PBE calculations in the unnamed plane-wave code give the minimum optical phonon frequency, minimum direct gap and density of the 7 crystals that contain oxygen listed here.

```
crystal               min. optical phonon at Γ (cm⁻¹)  minimum direct gap (eV)  density (g/cm³)
Mg2As2O7 (C2/m)                                  -103                     3.22             3.82
V2O5 (R-3m)                                       -48                     1.96             2.40
ZnCdSiO4 (Pmma)                                   -32                     1.14             5.63
Rb2SnO2 (P2_12_12_1)                               27                     2.23             4.13
ScBiO3 (R3c)                                       72                     3.24             7.11
AlBiO3 (R3c)                                       77                     3.05             8.24
MgRh2O4 (spinel)                                  172                     1.09             6.09
```

The highest minimum optical phonon frequency in the table belongs to MgRh2O4, 172 cm⁻¹, the lowest to Mg2As2O7, -103 cm⁻¹. As a rule, where the density is higher, the minimum optical phonon frequency is higher too. One exception is Mg2As2O7. Its density is higher than that of V2O5, 3.82 g/cm³ against 2.40 g/cm³, but its minimum optical phonon frequency is lower, -103 cm⁻¹ against -48 cm⁻¹. A phonon frequency given here as negative is imaginary. The structure in question is therefore not stable in this form.